**Transverse speed of sound and volume per atom of crystals of four elements**

The table lists the transverse speed of sound and volume per atom of 8 crystals of four elements, all calculated with Stillinger-Weber in LAMMPS.

```
crystal,transverse speed of sound (km/s),volume per atom (Å³)
Zn5HgSe2S4 (P3m1),2.37,21.67
Zn3Cd2SeS4 (R3m),2.86,22.11
Zn2Hg2SeS3 (R3m),2.11,23.13
ZnCd3HgSe5 (Cc),2.14,26.73
Zn3Cd2Te3Se2 (Cm),2.12,28.03
Zn2CdTe2Se (I-4m2),2.05,28.13
Zn2CdHgTe4 (I-4),1.71,31.00
ZnCd2Hg2Te5 (Imm2),1.61,32.66
```

As the volume per atom grows, the transverse speed of sound tends to fall, though not in every case. Compare Zn3Cd2SeS4 and Zn5HgSe2S4: the volume per atom is 22.11 Å³ for Zn3Cd2SeS4 and 21.67 Å³ for Zn5HgSe2S4, while the transverse speed of sound is 2.86 km/s and 2.37 km/s. Against the tendency, the transverse speed of sound of Zn3Cd2SeS4 is higher. Of all entries, ZnCd2Hg2Te5 has the largest volume per atom, 32.66 Å³, and Zn5HgSe2S4 the smallest, 21.67 Å³. Whether each of these crystals can actually be made is not settled by such calculations, and some are known only on paper.